# Calculated degree of spin polarisation near the Fermi level, density and maximum atomic spin moment of crystals that contain vanadium

The table below collects the degree of spin polarisation near the Fermi level, density and maximum atomic spin moment of 7 crystals that contain vanadium, all of them calculated with LDA in Quantum ESPRESSO 7.5.

| crystal | structure | degree of spin polarisation (%) | density (g/cm³) | max. spin moment of an atom (μB) |
|---|---|---|---|---|
| BaCaVO4 | I4mm | 80.4 | 5.427 | 0.55 |
| CaVPbO4 | I4mm | 82.1 | 7.095 | 0.58 |
| La2TiVO6 | Fm-3m | 19.5 | 6.906 | 0.66 |
| HfTiVO6 | P3m1 | 100.0 | 7.463 | 0.81 |
| VMn2Al | Heusler | 58.0 | 6.821 | 1.09 |
| VMnS4 | Cmmm | 14.9 | 4.164 | 1.27 |
| La2ScV | Pmm2 | 6.5 | 6.387 | 1.81 |

The highest density in the table belongs to HfTiVO6 and the lowest to VMnS4, the two values being 7.463 g/cm³ and 4.164 g/cm³. The density broadly follows the degree of spin polarisation near the Fermi level, so that crystals whose degree of spin polarisation near the Fermi level is higher tend to have a density that is higher too. Compare BaCaVO4 and La2TiVO6. Although the degree of spin polarisation near the Fermi level of BaCaVO4 is higher (80.4 % against 19.5 %), its density (5.427 g/cm³) is lower than the 6.906 g/cm³ of La2TiVO6.